**Calculated volume per atom, density and formation energy of crystals of space group P3m1**

For 10 crystals of space group P3m1, the table gives volume per atom, density and formation energy. The values come from rev-vdW-DF2 calculations that I run in VASP. The mean atomic mass is taken from the formula, not from the calculations.

```
crystal	volume per atom (Å³)	density (g/cm³)	mean atomic mass (u)	formation energy (eV/atom)
SnPbSe3	27.54	6.8	112.56	-0.3671
TiMoTe2S2	22.00	5.8	77.19	-0.7809
Hf2W2Te7Se	26.83	8.8	141.40	-0.3528
Ca3SnCl8	27.99	2.6	43.55	-2.2172
Zr5Te4Se6	27.00	5.9	96.02	-1.1741
GaGe2SbS5	20.74	4.4	55.23	-0.4200
Ga2In2SbP3	25.39	4.8	72.97	-0.1361
Al4TeSe2S	25.79	3.4	53.19	-0.6731
TaPt2Te3Se3	24.16	9.1	132.31	-0.3744
AlAsPN	18.15	3.4	36.72	-0.4165
```

I see a tendency for the density to be higher in crystals whose mean atomic mass is higher. Against this tendency, Hf2W2Te7Se has a higher mean atomic mass than TaPt2Te3Se3 (141.40 u against 132.31 u) and yet a lower density (8.8 g/cm³ against 9.1 g/cm³). The atoms of Hf2W2Te7Se are heavier, yet it is less dense than TaPt2Te3Se3. The reason is that they take up more room, 26.83 Å³ per atom against 24.16 Å³, and density is the mean atomic mass divided by the volume per atom.